## Calculated band gap and electron affinity for films with (11-20) faces

Below are the band gap and electron affinity of 9 films with (11-20) faces. The calculations used HSE06+D3(BJ) as implemented in VASP 6.6.1. The crystal structures were relaxed with PBE before these calculations.

| crystal | crystal structure | film | band gap (eV) | electron affinity (eV) |
|---|---|---|---|---|
| Al2GaAsP2(11-20) | P3m1 | 7.9 Å | 1.9 | 3.98 |
| Al4AsP3(11-20) | R3m | 5.9 Å | 1.0 | 4.93 |
| LiCl(11-20) | wurtzite | 5.9 Å | 7.1 | 1.40 |
| GdInN2(11-20) | R-3m | 5.2 Å | 0.2 | 3.63 |
| GaInSb2(11-20) | P3m1 | 6.8 Å | 1.1 | 4.19 |
| Ga2SiTe(11-20) | P3m1 | 6.2 Å | 1.1 | 4.26 |
| Al3SbAsP(11-20) | P3m1 | 4.1 Å | 2.6 | 3.46 |
| ZnGeN2(11-20) | R3m | 9.7 Å | 1.2 | 4.87 |
| RbKH2(11-20) | R-3m | 6.2 Å | 3.1 | 0.87 |

The band gap and the electron affinity tend to move in opposite directions: a larger band gap usually comes with a smaller electron affinity. The tendency does not hold for ZnGeN2(11-20) and GdInN2(11-20). Although ZnGeN2(11-20) has a larger band gap (1.2 eV against 0.2 eV), its electron affinity of 4.87 eV is larger than the 3.63 eV of GdInN2(11-20). Al4AsP3(11-20) has the largest electron affinity in the table, 4.93 eV, and RbKH2(11-20) has the smallest electron affinity, 0.87 eV.